The distance to the site's neighbours and change in volume per atom of bismuth-doped crystals that contain lead

The table covers 8 bismuth-doped crystals that contain lead. Its columns give the distance to the site's neighbours and change in volume per atom, as calculated with PBE in VASP.

| crystal | crystal structure | defect | mean distance to neighbours (Å) | change in volume (%) |
|---|---|---|---|---|
| GePbO4 | Cmmm | Bi-doped, cell of 24 atoms | 2.19 | 1.150 |
| SnPb2O4 | P4_2/mbc | Bi-doped, cell of 28 atoms | 2.27 | 3.125 |
| SrTi2PbO6 | P4mm | Bi-doped, cell of 40 atoms | 2.84 | 3.625 |
| Nb3Pb | Pm-3n | Bi-doped, cell of 32 atoms | 3.00 | 0.058 |
| SnPbSe2 | R-3m | Bi-doped, cell of 28 atoms | 3.02 | -0.076 |
| SnPbSeS | Pmm2 | Bi-doped, cell of 32 atoms | 3.15 | 1.882 |
| SnPbTeS | R3m | Bi-doped, cell of 28 atoms | 3.18 | -1.941 |
| PbTe | rock salt | Bi-doped, cell of 32 atoms | 3.22 | -0.248 |

The smallest distance to the site's neighbours is found for Bi-doped GePbO4, with 2.19 Å. The largest is found for Bi-doped PbTe, with 3.22 Å. The change in volume per atom and the distance to the site's neighbours tend to move in opposite directions. A larger change in volume per atom usually goes with a smaller distance to the site's neighbours. The tendency does not hold for Bi-doped SrTi2PbO6 and Bi-doped GePbO4. The change in volume per atom of Bi-doped SrTi2PbO6 is larger: 3.625 % against 1.150 %. But its distance to the site's neighbours is larger: 2.84 Å against 2.19 Å. The change in volume per atom of Bi-doped SnPbSeS, 1.882 %, is larger than the 0.058 % of Bi-doped Nb3Pb. Even so, the distance to the site's neighbours of Bi-doped SnPbSeS is larger, at 3.15 Å compared with 3.00 Å for Bi-doped Nb3Pb. This is also an exception. Averaged over the 3 crystals that contain oxygen, the distance to the site's neighbours is 2.43 Å. Averaged over the others, it is 3.11 Å.